7 point defects in crystals that contain molybdenum, outward shift of the neighbours and density of states near the Fermi level. All values calculated with LDA in Quantum ESPRESSO.

| crystal | crystal structure | defect | mean outward shift of neighbours (Å) | DOS within 0.4 eV of the Fermi level (states/eV per atom) |
|---|---|---|---|---|
| Mo3Ge | Pm-3n | Ge vacancy, cell of 31 atoms | −0.05 | 0.49 |
| MoSiGe | I4mm | Mo vacancy, cell of 26 atoms | −0.02 | 0.18 |
| TiAlMoC | P-6m2 | Al-on-Mo antisite, cell of 32 atoms | 0.01 | 0.46 |
| MoN | P6_3/mmc | N vacancy, cell of 31 atoms | 0.00 | 0.41 |
| TaMoN2 | P-3m1 | Ta-on-Mo antisite, cell of 36 atoms | 0.00 | 0.35 |
| WMoSi3Ge | P4mm | Si-on-W antisite, cell of 24 atoms | 0.02 | 0.28 |
| Nb2W2Mo | I4/mmm | W-on-Mo antisite, cell of 25 atoms | 0.01 | 0.51 |

No clear connection between density of states near the Fermi level and outward shift of the neighbours is apparent here. The W-on-Mo antisite in Nb2W2Mo has the highest density of states near the Fermi level in the table (0.51 states/eV per atom), the Mo vacancy in MoSiGe the lowest (0.18 states/eV per atom). Mean density of states near the Fermi level: 0.32 states/eV per atom for the 3 crystals that contain germanium, 0.43 states/eV per atom for the rest.